Elastic constant C13 and minimum optical phonon frequency of crystals that contain rhodium

Calculations with SevenNet-0 in SevenNet were carried out for 9 crystals that contain rhodium, and the resulting elastic constant C13 and minimum optical phonon frequency are collected in the table.

| crystal | structure | C13 (GPa) | min. optical phonon at Γ (cm⁻¹) |
|---|---|---|---|
| Mn3Al3Rh2 | P-6m2 | 76.8 | −80.5 |
| NbRh6Mo | P-6m2 | 200.4 | 34.3 |
| AgRh2Ru | P3m1 | 160.6 | 50.7 |
| Al5Ni3CuRh | P4mm | 146.0 | 51.9 |
| Al4NiRhIr2 | P4mm | 161.5 | 55.3 |
| TaRh6Mo | P-6m2 | 204.3 | 59.9 |
| Al3NiRhIr | P3m1 | 154.8 | 91.3 |
| NiCuRh | P3m1 | 125.3 | 92.5 |
| Al4Ni2RhRu | R-3m | 139.3 | 93.3 |

When minimum optical phonon frequency is compared with elastic constant C13, no clear pattern is found for these crystals. The highest minimum optical phonon frequency in the table is found for Al4Ni2RhRu (93.3 cm⁻¹), and the lowest minimum optical phonon frequency for Mn3Al3Rh2 (−80.5 cm⁻¹).

A negative entry among the phonon frequencies should be read as an imaginary frequency, which means that the structure is unstable in this form.